Films that contain oxygen: mean nearest-neighbour distance and surface energy

Here we compare 7 films that contain oxygen by their mean nearest-neighbour distance and surface energy. Every value comes from a SevenNet-l3i5 calculation in SevenNet 0.13.0.

| crystal | crystal structure | film | mean nearest-neighbour distance (Å) | surface energy (J/m²) |
|---|---|---|---|---|
| GeO2(001) | rutile | 4.4 Å | 1.786 | 2.0 |
| SnO2(101) | rutile | 10.7 Å | 2.052 | 1.4 |
| LaCuTeO(100) | P4/nmm | 4.1 Å | 2.379 | 0.4 |
| LiGaO2(001) | I4_1/amd | 4.3 Å | 2.011 | 1.0 |
| La2BiO2(100) | I4/mmm | 8.2 Å | 2.453 | 0.7 |
| GdNbO4(001) | I4_1/a | 11.0 Å | 1.964 | 0.7 |
| Sr2CuO3(001) | Immm | 18.8 Å | 2.151 | 0.6 |

Where the surface energy is higher, the mean nearest-neighbour distance tends to be smaller. With a surface energy of 1.4 J/m², SnO2(101) outranks GdNbO4(001) at 0.7 J/m². Its mean nearest-neighbour distance, however, comes out larger: 2.052 Å for SnO2(101) against 1.964 Å for GdNbO4(001). La2BiO2(100) has the largest mean nearest-neighbour distance in the table, 2.453 Å, while GeO2(001) has the smallest, 1.786 Å.